The density and volume per atom in this table come from rVV10 calculations in the unnamed plane-wave code and cover 10 crystals that contain tellurium.

| crystal | structure | density (g/cm³) | volume per atom (Å³) |
|---|---|---|---|
| WTe2 | R3m | 9.08 | 26.761 |
| HfTe2 | CdI2 type | 7.65 | 31.387 |
| TiTaMo2Te8 | Pmm2 | 7.31 | 27.275 |
| Hf4Te3Se3S2 | P3m1 | 7.16 | 27.015 |
| FeTe | P4/nmm | 6.82 | 22.333 |
| Ge2Sb4Te7Se | Cm | 5.93 | 32.088 |
| In8TeSe6S | P3m1 | 5.17 | 31.185 |
| Ge4TeSeS2 | Pm | 4.63 | 25.144 |
| SiTeS | Ima2 | 3.43 | 30.284 |
| PTeH2C8F3 | P-1 | 2.60 | 13.364 |

Volume per atom ranges from 13.364 Å³ for PTeH2C8F3 up to 32.088 Å³ for Ge2Sb4Te7Se. Knowing the density of a crystal here tells you little about its volume per atom. Density is the mean atomic mass divided by the volume per atom. With mass in u and volume in Å³, multiplying by 1.6605 gives g/cm³.